### Young's modulus and elastic constant C33 across crystals that contain carbon

The table below lists the Young's modulus and elastic constant C33 of 21 crystals that contain carbon, all calculated with SevenNet-l3i5 in SevenNet.

| crystal | Young's modulus (GPa) | C33 (GPa) |
|---|---|---|
| Cd4CCl4 (I4/mmm) | 28 | 86.17 |
| TiZnCS (R3m) | 44 | 64.78 |
| TaSi7Ge4C4 (P3m1) | 48 | 173.57 |
| Ge4Sn5C (R3m) | 49 | 102.11 |
| MgTaInC (P-6m2) | 90 | 136.15 |
| NbSiC2 (P-4m2) | 117 | 235.79 |
| Zr7NbC4 (R3m) | 119 | 199.65 |
| ZrSiC2 (P6_3mc) | 122 | 231.42 |
| ZrNbC (R3m) | 140 | 218.76 |
| ZrSi7C8 (R3m) | 151 | 408.03 |
| NbGaC2 (P6_3mc) | 155 | 214.75 |
| Ta2Al3C4 (P6_3/mmc) | 173 | 273.11 |
| Al4CSN2 (I-42m) | 183 | 223.30 |
| SiSnC2 (P6_3mc) | 228 | 345.75 |
| TiWCN (R3m) | 241 | 464.01 |
| Hf2AlC3 (P-3m1) | 294 | 357.37 |
| GeSiC2 (R3m) | 307 | 435.71 |
| Zr5CN4 (I4/mmm) | 322 | 452.40 |
| Nb3VCN3 (P3m1) | 375 | 770.12 |
| Zr4TaC5 (I4/mmm) | 382 | 508.30 |
| Ta2Mo3C5 (P-6m2) | 398 | 678.10 |

Crystals with a higher elastic constant C33 mostly have a higher Young's modulus as well, though not in every case. This does not hold for NbSiC2 and NbGaC2, though: the elastic constant C33 of NbSiC2 is higher (235.79 GPa compared with 214.75 GPa), yet its Young's modulus is lower than that of NbGaC2 (117 GPa compared with 155 GPa).